Here we look at 10 crystals of space group C2/m that contain iron. For each of them the table gives the net spin moment per atom and formation energy, calculated with PBE in VASP.

```
crystal,net moment per atom (μB),formation energy (eV/atom)
Y2Fe17C,1.9,-0.04
Mn2Fe3,1.7,0.08
Fe6Co4NiPt,2.1,-0.02
Ca3FeSi2B,0.0,-0.20
Zr4Fe3Mo5,0.3,-0.13
Fe2Ni2Mo,1.0,0.06
FeNiSb6,0.0,-0.14
Nb6Cr4Fe7C5,0.1,-0.14
Na2FeCoF6,0.7,-2.20
Ca3Zn2Fe2P4,0.0,-0.63
```

The formation energy of Mn2Fe3, 0.08 eV/atom, is the highest in the table, while that of Na2FeCoF6, −2.20 eV/atom, is the lowest. There is a tendency in the table for the net spin moment per atom to be larger where the formation energy is higher. An exception is FeNiSb6. Its formation energy (−0.14 eV/atom) is higher than that of Na2FeCoF6 (−2.20 eV/atom), while its net spin moment per atom (0.0 μB) is smaller than that of Na2FeCoF6 (0.7 μB).